What you see in the table are the density and Fermi velocity of 11 crystals of space group P4/mmm, calculated with r2SCAN using VASP.

| crystal | density (g/cm³) | mean Fermi velocity (×10⁵ m/s) |
|---|---|---|
| CaCrO2 | 4.3 | 2.78 |
| ZnNiPd2 | 10.4 | 3.17 |
| Co2RhW | 13.5 | 3.26 |
| Ni2CN | 7.2 | 3.73 |
| Nb2PtRu | 12.5 | 4.55 |
| NbVC2 | 6.7 | 5.10 |
| VMoC2 | 7.3 | 5.67 |
| RuW | 16.0 | 6.18 |
| InSnTe2 | 6.5 | 6.33 |
| AlPbAsSe | 6.7 | 10.72 |
| ZnCdPt2 | 15.1 | 10.90 |

- In this table there is no clear connection between the Fermi velocity and the density.
- AlPbAsSe and ZnCdPt2 have nearly the same Fermi velocity, 10.72 ×10⁵ m/s and 10.90 ×10⁵ m/s, but their density differs clearly: 6.7 g/cm³ against 15.1 g/cm³.
- The density spans from 4.3 g/cm³ for CaCrO2 up to 16.0 g/cm³ for RuW.